Calculated volume per atom, maximum zone-centre phonon frequency without LO shift, minimum optical phonon frequency and Fermi velocity for crystals that contain hafnium

Using the unnamed code with r2SCAN, I calculated the volume per atom, maximum zone-centre phonon frequency without LO shift, minimum optical phonon frequency and Fermi velocity of 12 crystals that contain hafnium, as listed below.

| crystal | structure | volume per atom (Å³) | max. phonon at Γ, no LO shift (cm⁻¹) | min. optical phonon at Γ (cm⁻¹) | mean Fermi velocity (×10⁵ m/s) |
|---|---|---|---|---|---|
| HfTiPC | P4/mmm | 14.310 | 518.3 | -117.0 | 6.1 |
| YZrHf2 | Pmm2 | 24.648 | 173.0 | 73.7 | 3.0 |
| HfCuN2 | P3m1 | 11.718 | 655.3 | 79.8 | 2.5 |
| Hf3Sn | Fm-3m | 21.333 | 159.4 | 91.7 | 2.3 |
| HfWN | P3m1 | 13.580 | 564.0 | 104.7 | 6.5 |
| Hf2Ag | I4/mmm | 20.462 | 160.4 | 106.1 | 5.0 |
| HfTaN2 | P-6m2 | 11.050 | 655.1 | 111.9 | 5.0 |
| Hf2Pd | I4/mmm | 19.269 | 174.0 | 112.2 | 5.0 |
| HfAg | P4/nmm | 19.314 | 165.1 | 118.1 | 4.8 |
| Hf2PC | P-3m1 | 15.165 | 532.6 | 126.2 | 3.6 |
| HfNbSi | P3m1 | 19.052 | 408.9 | 143.0 | 4.7 |
| ScHfN2 | R-3m | 11.467 | 593.0 | 182.7 | 8.8 |

HfCuN2 had the highest maximum zone-centre phonon frequency without LO shift in the table (655.3 cm⁻¹), and Hf3Sn had the lowest maximum zone-centre phonon frequency without LO shift (159.4 cm⁻¹). There was a general tendency for a larger volume per atom to go with a lower maximum zone-centre phonon frequency without LO shift. One exception was YZrHf2: its volume per atom was larger than that of Hf2Ag (24.648 Å³ against 20.462 Å³), yet its maximum zone-centre phonon frequency without LO shift was higher (173.0 cm⁻¹ against 160.4 cm⁻¹). A close pair in volume per atom was HfAg and HfNbSi, at 19.314 Å³ and 19.052 Å³. Their maximum zone-centre phonon frequency without LO shift was not close at all: 165.1 cm⁻¹ and 408.9 cm⁻¹. I split the table into the 4 crystals that contain nitrogen and the remainder. The mean maximum zone-centre phonon frequency without LO shift was 616.9 cm⁻¹ for the first group and 286.5 cm⁻¹ for the second.

Where the phonon table showed a negative frequency, this was the usual way of writing an imaginary frequency, and it showed that the structure was not stable in this form.